## Computed formation energy and band gap of selected crystals that contain lead

The table below lists the formation energy and band gap of 6 crystals that contain lead, calculated with revPBE+D3(BJ) in SIESTA. The column for mean atomic mass needs no calculation, since it follows from the chemical formula.

| crystal | mean atomic mass (u) | formation energy (eV/atom) | band gap (eV) |
|---|---|---|---|
| CsPbI3 (P4/mbm) | 144.16 | −1.500 | 1.5 |
| Cs2SnPbI5Br (Pmmm) | 130.61 | −1.557 | 0.7 |
| Cs2SnPbBr6 (P4/mmm) | 107.12 | −1.734 | 0.9 |
| Cs2SnPbI4Br2 (Pmmm) | 125.91 | −1.585 | 0.6 |
| Cs2SnPbIBr5 (Pmmm) | 111.81 | −1.687 | 0.8 |
| CsPbI2Br (P4/mmm) | 134.76 | −1.606 | 1.3 |

The formation energy ranges from −1.734 eV/atom for Cs2SnPbBr6 to −1.500 eV/atom for CsPbI3. Where the formation energy is higher, the mean atomic mass is mostly higher as well. Not every pair follows the pattern. For Cs2SnPbI5Br and CsPbI2Br, the formation energies are −1.557 eV/atom and −1.606 eV/atom, so Cs2SnPbI5Br has the higher formation energy, yet the mean atomic masses are 130.61 u and 134.76 u, and the mean atomic mass of Cs2SnPbI5Br is the lower one.